## Values of transverse speed of sound and Young's modulus for crystals that contain oxygen

Calculations with PBE in the unnamed code yield the transverse speed of sound and Young's modulus of the 8 crystals that contain oxygen in the table.

```
crystal    structure  transverse speed of sound (km/s)  Young's modulus (GPa)
KScTi2O6       Fm-3m                             4.969                    247
Y2Si3N4O3    P-42_1m                             4.641                    228
Sc2ZnO4       spinel                             4.180                    192
LuSc2AlO6         R3                             3.822                    212
NaLaZr2O6     P4/mmm                             3.809                    194
Ba3Zr2O7      I4/mmm                             3.309                    166
ZrTeO          P2_13                             2.327                    101
CdO           P6_3mc                             1.714                     52
```

No crystal in the table exceeds the transverse speed of sound of KScTi2O6 (4.969 km/s), and none falls below that of CdO (1.714 km/s). On the whole, the Young's modulus rises with the transverse speed of sound, though not in every case. The tendency does not hold for Sc2ZnO4 and LuSc2AlO6: the transverse speed of sound of Sc2ZnO4 is higher (4.180 km/s against 3.822 km/s), but its Young's modulus, 192 GPa, is lower than that of LuSc2AlO6, 212 GPa. Among the crystals, 3 contain scandium. Their mean transverse speed of sound is 4.324 km/s, that of the others 3.160 km/s.